Below are 15 single layers with their net spin moment per atom and band gap. All values were calculated with HSE03 using VASP 6.6.1. Before these calculations, all structures had been relaxed with PBE.

| crystal | net moment per atom (μB) | band gap (eV) |
|---|---|---|
| HfVSe2S2 | 0.214 | 0.00 |
| ZrTiVS6 | 0.136 | 0.00 |
| ScFeCl6 | 0.625 | 2.91 |
| NbCrS4 | 0.472 | 0.00 |
| MnZnPCl | 1.250 | 0.96 |
| CrCoS2Br2 | 0.500 | 1.20 |
| NbCrTe4 | 0.469 | 0.00 |
| Cr3CoS4Br4 | 0.750 | 1.16 |
| CoC2S2N2 | 0.143 | 1.61 |
| CrSBr | 1.000 | 1.56 |
| CrCl3 | 0.000 | 3.82 |
| FeTe | 1.402 | 0.00 |
| MnTe | 2.108 | 0.00 |
| NbCrSe4 | 0.472 | 0.00 |
| FeI2 | 1.333 | 0.00 |

Among these, MnTe has the largest net spin moment per atom (2.108 μB) and CrCl3 has the smallest net spin moment per atom (0.000 μB). Knowing the net spin moment per atom of a crystal here doesn't tell you much about its band gap. The 3 crystals that contain tellurium have a mean net spin moment per atom of 1.326 μB, the others one of 0.575 μB.